For 10 crystals that contain carbon, the formation energy, volume per atom and density were calculated with PBEsol, using VASP, and the results are collected in the following table. The mean atomic mass is included for reference. It is fixed by the formula and does not come from the calculations.

```
crystal    structure  formation energy (eV/atom)  mean atomic mass (u)  volume per atom (Å³)  density (g/cm³)
SiC3N4            Pm                        0.12                 15.02                 7.438             3.35
MgZn3C4N8       R-3m                       -0.22                 23.78                10.581             3.73
V2AsC       P6_3/mmc                       -0.63                 47.20                11.551             6.79
Ag2BC2        I4/mmm                        1.21                 50.11                12.174             6.84
GeSnPb3C3         Pm                        1.18                106.12                20.841             8.46
ScRh6C2S2         Pm                       -0.23                 68.23                13.044             8.69
Hf2Ti3CN4       R-3m                       -1.74                 56.86                10.322             9.15
HfTiCN           R3m                       -1.48                 63.09                10.738             9.76
NbWC            P3m1                       -0.35                 96.25                13.006            12.29
ZrHfW2C2        P3m1                       -0.43                110.24                13.952            13.12
```

On the whole, a higher density is accompanied by a higher mean atomic mass, though some exceptions occur. The trend does not hold for HfTiCN and GeSnPb3C3: although HfTiCN has the higher density of the two (9.76 g/cm³ against 8.46 g/cm³), its mean atomic mass of 63.09 u is lower than the 106.12 u of GeSnPb3C3.

The lower density of GeSnPb3C3 compared with HfTiCN is accounted for entirely by the room its atoms take up, with a volume per atom of 20.841 Å³ against 10.738 Å³. The heavier atoms of GeSnPb3C3 are outweighed by this difference in volume. The table may be divided into the 3 crystals that contain hafnium and the others. The mean density is 10.68 g/cm³ in the first group and 7.16 g/cm³ in the second. Of the crystals listed, ZrHfW2C2 has the highest density (13.12 g/cm³), while SiC3N4 has the lowest density (3.35 g/cm³). Whether all of these crystals can actually be made is not shown by calculations of this kind, and some exist only on paper.